For 13 crystals that contain silicon I computed band gap and effective hole mass at the PBE+D3 level in CP2K. The table gives the values.

\begin{tabular}{lrrr}
\hline
crystal & structure & band gap (eV) & hole mass (mₑ) \\
\hline
SiGeSn2O8 & P1 & 2.39 & 4.17 \\
Mg4SiSnO8 & F-43m & 3.03 & 3.13 \\
SiO2 & Fddd & 6.83 & 2.32 \\
Si3CO8 & C2 & 6.26 & 2.13 \\
SiGe2SnO8 & Pmmm & 0.99 & 1.63 \\
Si2GeSnO8 & P2/m & 2.03 & 1.45 \\
SiS2 & C2 & 2.05 & 1.29 \\
MgSiO3 & Imm2 & 4.24 & 1.22 \\
SiSe2 & C2 & 1.23 & 1.00 \\
SiSnSe4 & P2 & 0.89 & 0.96 \\
Si5SnC6 & P3m1 & 0.83 & 0.62 \\
SiSnC2 & P6\_3mc & 1.81 & 0.54 \\
MgCdSi2As4 & I-4 & 1.11 & 0.20 \\
\hline
\end{tabular}

Sorting by band gap shows a tendency: the crystals with a larger band gap mostly have a larger effective hole mass. This does not hold for Si3CO8 and SiGeSn2O8. Although Si3CO8 has the larger band gap (6.26 eV against 2.39 eV), its effective hole mass of 2.13 mₑ is smaller than that of SiGeSn2O8, 4.17 mₑ. Averaged over the 7 crystals that contain oxygen, the band gap is 3.68 eV, against 1.32 eV for the remaining ones. As is usual for PBE+D3, the calculated band gaps are expected to be smaller than measured ones.